Computed band gap and density of crystals that contain thallium

The band gap and density shown here for 7 crystals that contain thallium were obtained by calculation, with LDA as the method and the unnamed code as the program. The mean atomic mass in the table is taken from the formula rather than from the calculations.

| crystal | structure | band gap (eV) | density (g/cm³) | mean atomic mass (u) |
|---|---|---|---|---|
| TlPt | P6/mmm | 0.00 | 14.9 | 199.7 |
| LaTl3 | Cu3Au type | 0.00 | 11.7 | 188.0 |
| TlBr | CsCl type | 1.37 | 8.3 | 142.1 |
| Tl2Te | antifluorite | 0.79 | 8.2 | 178.8 |
| TlCl | CsCl type | 1.57 | 7.9 | 119.9 |
| SrTl | CsCl type | 0.00 | 7.8 | 146.0 |
| TlCl | rock salt | 1.73 | 6.7 | 119.9 |

The mean atomic mass and the band gap tend to run against each other. Where the mean atomic mass is higher, the band gap is mostly smaller. One exception is Tl2Te compared with SrTl. Although the mean atomic mass of Tl2Te is higher, at 178.8 u against 146.0 u, its band gap of 0.79 eV is larger than the 0.00 eV of SrTl.